### Crystals that contain oxygen: band gaps

The table holds calculated band gaps. It covers 17 crystals that contain oxygen. The method is PBEsol, and the program is VASP. The mean atomic mass follows directly from the formula of each crystal.

```
crystal,structure,band gap (eV),mean atomic mass (u)
GdHO2,P2_1/m,3.13,47.56
Ti3O,P-31c,0.00,39.90
MgO,P-1,4.58,20.15
CaH2O2,P-3m1,4.09,14.82
MgO,P4mm,4.61,20.15
PbO2,I4_1/amd,0.00,79.73
MgO,P1,4.53,20.15
Mg2SO,P3m1,1.46,24.17
CsC2O2,I4/mmm,0.00,37.79
H21ClO10,P1,4.06,6.77
MnO2,R-3m,1.86,28.98
MgZn3O4,Cmc2_1,1.25,35.56
MgPbO2,P6_3/mmc,0.15,65.88
Sr3SnO,Pm-3m,0.00,79.51
BaTiO3,cubic perovskite,1.71,46.64
CeO2,CdI2 type,2.43,57.37
MgO,R-3m,3.25,20.15
```

Where the mean atomic mass is higher, the band gap is usually smaller. GdHO2 and Mg2SO run against this tendency. The mean atomic mass of GdHO2 is higher, at 47.56 u against 24.17 u. Yet its band gap is larger, at 3.13 eV against 1.46 eV.

The tendency also fails for CeO2 and CsC2O2. CeO2 has the higher mean atomic mass of the two, with 57.37 u compared to 37.79 u. Its band gap of 2.43 eV is nevertheless larger than the 0.00 eV of CsC2O2. The mean band gap is 3.76 eV for the 3 crystals that contain hydrogen. For the remaining crystals it is 1.84 eV.